The table below lists the ionisation energy, band gap and electron affinity of 10 films with (100) faces that contain oxygen. All values were calculated with PBEsol in VASP.

| crystal | crystal structure | film | ionisation energy (eV) | band gap (eV) | electron affinity (eV) |
|---|---|---|---|---|---|
| MgSiO3(100) | – | 12 Å, O at the surface | 7.75 | 4.5 | 3.2 |
| NbAlO4(100) | C2/m | 5.8 Å | 7.58 | 3.7 | 3.9 |
| KLaC2O6(100) | Pmn2_1 | 10.2 Å | 5.87 | 3.6 | 2.3 |
| ZrHfO4(100) | Pmmn | 7.1 Å | 5.85 | 3.5 | 2.4 |
| GeO2(100) | P4_32_12 | 5.0 Å | 8.47 | 3.4 | 5.0 |
| ZrSiO4(100) | I-4m2 | 7.4 Å | 5.84 | 3.2 | 2.7 |
| MgZnCdO3(100) | Imm2 | 8.3 Å | 5.55 | 1.0 | 4.5 |
| Hf3Se2O4(100) | – | 8 Å, Se at the surface | 5.68 | 0.8 | 4.9 |
| V2CuO6(100) | P-1 | 6.9 Å | 6.74 | 0.4 | 6.3 |
| AlIn2Cu3O6(100) | – | 14 Å, O at the surface | 5.73 | 0.2 | 5.6 |

When the crystals were compared, those with a larger electron affinity mostly had a smaller band gap. This did not hold for MgSiO3(100) and KLaC2O6(100). The electron affinity of MgSiO3(100) was larger, 3.2 eV against 2.3 eV, yet its band gap was larger, 4.5 eV against 3.6 eV. MgSiO3(100) came out with the largest band gap, 4.5 eV, and AlIn2Cu3O6(100) with the smallest band gap, 0.2 eV.